## A data brief on crystals that contain germanium: shear modulus and bulk modulus

Listed here are 14 crystals that contain germanium together with their shear modulus and bulk modulus. The values come from PET-OMAD-S calculations run in UPET. Mean atomic masses are derived from the formulas and are not outputs of the calculations.

| crystal | shear modulus (GPa) | mean atomic mass (u) | bulk modulus (GPa) |
|---|---|---|---|
| Si7GeC8 (Pm) | 171.2 | 23 | 209 |
| Si7GeC8 (F-43m) | 169.4 | 23 | 208 |
| WSiGe (Pmc2_1) | 129.4 | 95 | 195 |
| WGe3O8 (Immm) | 117.8 | 44 | 198 |
| GeSnC2 (R3m) | 98.8 | 54 | 148 |
| GeSnO3 (cubic perovskite) | 68.6 | 48 | 168 |
| MgScGe (P6_3/mmc) | 43.3 | 47 | 72 |
| Ge9Sn (Imm2) | 34.7 | 77 | 59 |
| Si2GeSn (P4/mmm) | 31.9 | 62 | 79 |
| Ge4SnC (I-4m2) | 31.5 | 70 | 79 |
| Mg8GeSn3 (Pm-3m) | 25.1 | 52 | 40 |
| Ge4SnPb (I-4m2) | 21.8 | 103 | 49 |
| SiGe2Sn3 (Imm2) | 21.5 | 88 | 52 |
| KGeSb (P6_3mc) | 15.5 | 78 | 27 |

The highest shear modulus in the table belongs to Si7GeC8 (Pm), at 171.2 GPa, and the lowest to KGeSb, at 15.5 GPa. Crystals with a higher shear modulus tend to have a higher bulk modulus as well. One exception is Ge9Sn. Its shear modulus of 34.7 GPa is higher than the 31.5 GPa of Ge4SnC, but its bulk modulus, 59 GPa, is lower than that of Ge4SnC, 79 GPa. The 4 crystals that contain carbon have a mean shear modulus of 117.7 GPa, while the others have a mean of 51.0 GPa.